# Results for films that contain silicon: electron affinity, minimum direct gap, surface energy and ionisation energy

Calculations with PBE in VASP yield the electron affinity, minimum direct gap, surface energy and ionisation energy for 8 films that contain silicon. These values make up the table.

| crystal | crystal structure | film | electron affinity (eV) | minimum direct gap (eV) | surface energy (J/m²) | ionisation energy (eV) |
|---|---|---|---|---|---|---|
| Mg6SiGeSn(100) | Imm2 | 9.2 Å | 3.4 | 0.390 | 0.66 | 3.783 |
| Ba6SiGeI4(010) | Fdd2 | 10.7 Å | 2.2 | 0.414 | 0.25 | 2.632 |
| ZnSiSb2(11-20) | R3m | 4.3 Å | 4.4 | 0.700 | 0.33 | 5.027 |
| TiSiC2(11-20) | P3m1 | 9.7 Å | 3.3 | 0.951 | 1.81 | 4.215 |
| CdSiAs2(11-20) | R3m | 4.2 Å | 4.3 | 1.097 | 0.19 | 5.377 |
| Y2Si3N4O3(100) | P-42_1m | 11.5 Å | 2.9 | 1.654 | 2.40 | 4.546 |
| MgSiP2(010) | Pna2_1 | 12.1 Å | 3.9 | 1.789 | 0.65 | 5.612 |
| SiGeO4(001) | P2_1/c | 7.0 Å | 4.3 | 2.900 | 1.31 | 7.214 |

At 2.900 eV, the minimum direct gap of SiGeO4(001) is the largest in the table. At the other end stands Mg6SiGeSn(100), with 0.390 eV. The minimum direct gap and the ionisation energy mostly rise together in this table. Ba6SiGeI4(010) and Mg6SiGeSn(100) form an exception. The minimum direct gap of Ba6SiGeI4(010) (0.414 eV) is larger than that of Mg6SiGeSn(100) (0.390 eV). Even so, the ionisation energy of Ba6SiGeI4(010) (2.632 eV) is lower than that of Mg6SiGeSn(100) (3.783 eV).